## Density, mean nearest-neighbour distance and minimum direct gap in a set of crystals that contain oxygen

For 14 crystals that contain oxygen, the density, mean nearest-neighbour distance and minimum direct gap were calculated with PBE+D3(BJ) using SIESTA, and the results are collected in the table below.

```
crystal,structure,density (g/cm³),mean nearest-neighbour distance (Å),minimum direct gap (eV)
NaNO3,R-3c,2.26,1.504,3.10
Mg2GeH2O5,Imm2,2.69,1.540,3.64
In2Si2O7,C2/m,4.88,1.738,2.58
GeO2,P3_221,4.33,1.790,2.95
Al3InO6,Cm,4.53,1.835,3.12
Al2O3,R-3c,3.91,1.866,5.94
AlInCu2O4,P-3m1,5.75,1.915,1.19
MgZnO2,Pmn2_1,3.99,1.963,1.84
MgZn7O8,Cm,5.25,1.982,1.21
SiO2,fluorite,4.15,1.985,1.91
SnO2,P4_2/mnm,6.52,2.099,0.21
KAgO,I4/mmm,4.11,2.277,1.61
Ag2Bi2SO3,Imm2,8.10,2.352,0.41
CsAgO,I4/mmm,5.25,2.379,1.48
```

At 5.94 eV, the minimum direct gap of Al2O3 exceeds that of every other entry, and at 0.21 eV, the minimum direct gap of SnO2 is below all the rest. Taken as a whole, the table suggests that a smaller minimum direct gap usually accompanies a higher density. An exception is Al3InO6 compared with MgZnO2: although the density of Al3InO6 is higher (4.53 g/cm³ against 3.99 g/cm³), its minimum direct gap is larger (3.12 eV against 1.84 eV). The comparison of In2Si2O7 with KAgO gives a further counter-example. The density of In2Si2O7 is higher (4.88 g/cm³ versus 4.11 g/cm³), yet its minimum direct gap is larger, at 2.58 eV as opposed to 1.61 eV. Splitting the table, the 3 entries that contain aluminium average 3.42 eV in minimum direct gap, compared with 1.90 eV for the others.

Calculations of this kind do not show whether all of these crystals can be made, and some exist only on paper.